# Crystals of space group R3m: calculated elastic constant C12, elastic constant C13 and longitudinal speed of sound

The elastic constant C12, elastic constant C13 and longitudinal speed of sound of 16 crystals of space group R3m are listed below. They were computed with UPET, using PET-MAD-S 1.6.

```
crystal,C12 (GPa),C13 (GPa),longitudinal speed of sound (km/s)
Ti3Nb2V2N7,161.2,222,8.229
ZrTi2Nb2N5,124.9,222,7.349
ZrHfSiN,96.2,110,5.731
MoGeC2,84.8,132,6.803
VAlGe2,82.5,29,4.011
Al3Cu3Ag,76.0,69,5.114
AlGa4As3N2,63.1,54,5.529
AlB6P7,56.4,62,10.326
TiAlWC,48.4,111,5.737
InCuSeS,46.2,28,3.945
CdPbP2,45.4,30,3.753
GaIn6As5P2,40.6,34,4.247
GaInSbAs,33.7,26,4.007
Ga4CdSb4Se,30.0,26,3.865
Ga2In2Sb3P,29.8,29,3.852
Tl3S3N,18.7,9,2.080
```

The 3 crystals that contain titanium have a mean elastic constant C13 of 185 GPa. For the others, the mean is 49 GPa. Most crystals with a higher elastic constant C13 also have a higher longitudinal speed of sound. The rule is not strict. CdPbP2 does not fit the pattern when set beside GaInSbAs. Its elastic constant C13 is higher (30 GPa against 26 GPa). Its longitudinal speed of sound is lower (3.753 km/s against 4.007 km/s). MoGeC2 and AlB6P7 also depart from the trend. With 132 GPa, MoGeC2 has a higher elastic constant C13 than AlB6P7, which has 62 GPa. The longitudinal speed of sound of MoGeC2 (6.803 km/s) is still lower than the longitudinal speed of sound of AlB6P7 (10.326 km/s).